For 7 crystals of space group P-3m1 that contain germanium the table gives Young's modulus, Poisson's ratio and lattice parameter a. The numbers were calculated with r2SCAN, run in the unnamed code. The mean atomic mass column comes from the formula alone, not from the calculations.

| crystal | mean atomic mass (u) | Young's modulus (GPa) | Poisson's ratio | a (Å) |
|---|---|---|---|---|
| Ta2NbGe3 | 112.1 | 192.23 | 0.2977 | 3.6996 |
| LaMg2Ge2 | 66.6 | 74.51 | 0.2841 | 4.4771 |
| BaSr2MgGe2O8 | 43.6 | 152.96 | 0.2471 | 5.6109 |
| SiGe5 | 65.2 | 139.89 | 0.1938 | 3.9832 |
| LaSi2Ge2 | 68.1 | 78.03 | 0.3199 | 4.3885 |
| LaCd2Ge2 | 101.8 | 65.33 | 0.3277 | 4.4848 |
| Ge3SeS2 | 60.2 | 122.05 | 0.1917 | 3.8698 |

A higher mean atomic mass usually comes with a higher Poisson's ratio here, with some exceptions. Ta2NbGe3 breaks this: its mean atomic mass is higher than that of LaSi2Ge2, 112.1 u against 68.1 u, yet its Poisson's ratio is lower, 0.2977 against 0.3199.